The table lists the maximum shift of a host atom, outward shift of the neighbours and defect formation energy of 11 point defects in crystals that contain silicon, calculated with PET-OMat-S in UPET 0.3.1.

| crystal | crystal structure | defect | max. shift of a host atom (Å) | mean outward shift of neighbours (Å) | defect formation energy (eV) |
|---|---|---|---|---|---|
| SiSn9 | R3m | Sn vacancy (site 7 of 9), cell of 29 atoms | 0.69 | -0.678 | 1.3 |
| Si5Ge3Sn2 | Cm | Si-on-Sn antisite (next to 2 Ge and 2 Si), cell of 30 atoms | 0.19 | -0.186 | -0.2 |
| Si5GeSn2 | Cmm2 | Si-on-Ge antisite, cell of 32 atoms | 0.04 | -0.044 | 0.1 |
| TiTaSi4 | F222 | Si vacancy (14-fold site), cell of 35 atoms | 0.10 | -0.029 | 1.9 |
| Mn2GaCo4Si | R-3m | Mn vacancy, cell of 31 atoms | 0.04 | -0.013 | 1.9 |
| Ti3TaSi4 | Pmmm | Si-on-Ta antisite, cell of 32 atoms | 0.23 | 0.008 | 0.9 |
| WMoSi4 | C2/m | Si-on-W antisite, cell of 36 atoms | 0.06 | 0.043 | 4.4 |
| PdPtSi2 | P2_1/m | Pd-on-Si antisite (site 2 of 2), −3% biaxial strain in the (010) plane, cell of 32 atoms | 0.31 | 0.058 | 1.0 |
| NbSi3C4 | R3m | Nb-on-Si antisite (site 1 of 3), cell of 32 atoms | 0.33 | 0.147 | 1.6 |
| SiC | P6_3mc | Si vacancy (site 2 of 3), cell of 47 atoms | 0.20 | 0.196 | 7.0 |
| Si5PbC6 | Cm | Si vacancy (site 4 of 5), cell of 23 atoms | 1.06 | 0.233 | 5.6 |

The Si vacancy in Si5PbC6 has the largest outward shift of the neighbours (0.233 Å), while the Sn vacancy in SiSn9 has the smallest outward shift of the neighbours (-0.678 Å). Where the outward shift of the neighbours is larger, the defect formation energy is mostly higher too.

For the Pd-on-Si antisite in PdPtSi2 and the Si vacancy in TiTaSi4 the order is different: the Pd-on-Si antisite in PdPtSi2 has the larger outward shift of the neighbours (0.058 Å versus -0.029 Å), while its defect formation energy (1.0 eV) is lower than that of the Si vacancy in TiTaSi4 (1.9 eV). Of the entries, 3 contain tin. Their mean outward shift of the neighbours is -0.303 Å, compared with 0.080 Å for the others. Energies are given for neutral defects, taking the pure elements as the source and sink of atoms.